Calculated Poisson's ratio, mean nearest-neighbour distance and transverse speed of sound of crystals of four elements

Using UPET 0.3.1 with PET-MAD-S 1.6, we calculated the Poisson's ratio, mean nearest-neighbour distance and transverse speed of sound of 12 crystals of four elements. The results are tabulated here. Calculations of this kind do not show whether all of these crystals can be made, and some exist only on paper.

```
crystal              Poisson's ratio  mean nearest-neighbour distance (Å)  transverse speed of sound (km/s)
Al2GaAu3Te6 (Cm)               0.364                                 2.64                              1.48
CdHg2Te2S (P3m1)               0.371                                 2.71                              1.32
BaSrHf2O6 (P4/mmm)             0.237                                 2.23                              3.64
Zr10AlGaSb6 (P-31m)            0.258                                 2.87                              2.79
Ti2Ta2CN3 (Pmm2)               0.263                                 2.13                              3.86
AlGa2As2P (P3m1)               0.245                                 2.41                              3.12
B4Sb2AsP (P3m1)                0.185                                 2.10                              4.38
Mg10TeSe8S (Cm)                0.334                                 2.56                              2.33
Zr2HfW3N6 (P3)                 0.268                                 2.10                              3.63
YSc4InN6 (Cmmm)                0.199                                 2.22                              5.06
Cd3Hg3Te4Se2 (P3m1)            0.356                                 2.77                              1.39
AlGa2As2P (Imm2)               0.243                                 2.40                              3.12
```

In general, transverse speed of sound falls as mean nearest-neighbour distance rises in this set. Compared with Zr2HfW3N6, YSc4InN6 has a larger mean nearest-neighbour distance (2.22 Å versus 2.10 Å) and yet a higher transverse speed of sound (5.06 km/s versus 3.63 km/s).